We report calculated formation energy and lattice parameter a for 6 crystals of space group P-3m1 that contain nitrogen. Calculations used PET-OMAD-S+D3(BJ) in UPET. The mean atomic mass column is obtained from composition alone, not from the calculations.

| crystal | formation energy (eV/atom) | a (Å) | mean atomic mass (u) |
|---|---|---|---|
| Sc2Al3InN6 | -1.401 | 3.0206 | 30.81 |
| Sc2Ga3InN6 | -0.853 | 3.0918 | 41.50 |
| YSc2N3 | -2.116 | 3.2251 | 36.81 |
| YGaIn4N6 | -0.316 | 3.2572 | 58.50 |
| Y3Sc2InN6 | -1.709 | 3.3074 | 46.29 |
| Hf2SN2 | -1.990 | 3.5335 | 83.41 |

- The lattice parameter a ranges from 3.0206 Å for Sc2Al3InN6 to 3.5335 Å for Hf2SN2.
- In most cases the mean atomic mass is higher where the lattice parameter a is larger.
- Compared with Sc2Ga3InN6, YSc2N3 has a larger lattice parameter a (3.2251 Å against 3.0918 Å), while its mean atomic mass is lower (36.81 u against 41.50 u).